Calculated surface energy and density of states near the Fermi level of films with (11-20) faces

We report here the surface energy and density of states near the Fermi level of 8 films with (11-20) faces. Each value comes from a PBEsol calculation run in VASP.

\begin{tabular}{lrrrr}
\hline
crystal & crystal structure & film & surface energy (J/m²) & DOS within 0.2 eV of the Fermi level (states/eV per atom) \\
\hline
Re(11-20) & hcp & 6.9 Å & 3.611 & 0.906 \\
TaNbN(11-20) & P3m1 & 4.7 Å & 2.904 & 0.761 \\
ZrWC(11-20) & P3m1 & 7.8 Å & 2.876 & 0.704 \\
ZrHfCO(11-20) & R3m & 4.9 Å & 2.857 & 0.560 \\
Y2Sc2Si3(11-20) & P-6m2 & 9.4 Å & 1.128 & 0.757 \\
SiGeC(11-20) & P3m1 & 8.3 Å & 1.124 & 0.263 \\
Li4InAg2Bi(11-20) & R3m & 9.3 Å & 0.696 & 0.361 \\
PdS(11-20) & NiAs type & 7.2 Å & 0.605 & 0.562 \\
\hline
\end{tabular}

- There is a general tendency for the surface energy to be higher in crystals whose density of states near the Fermi level is higher.
- An exception is found in PdS(11-20) and SiGeC(11-20). The density of states near the Fermi level is 0.562 states/eV per atom for PdS(11-20) and 0.263 states/eV per atom for SiGeC(11-20), so PdS(11-20) has the higher density of states near the Fermi level, while its surface energy, 0.605 J/m², is lower than that of SiGeC(11-20), 1.124 J/m².
- ZrHfCO(11-20) and PdS(11-20) have nearly the same density of states near the Fermi level (0.560 states/eV per atom and 0.562 states/eV per atom), but their surface energy differs clearly: 2.857 J/m² against 0.605 J/m².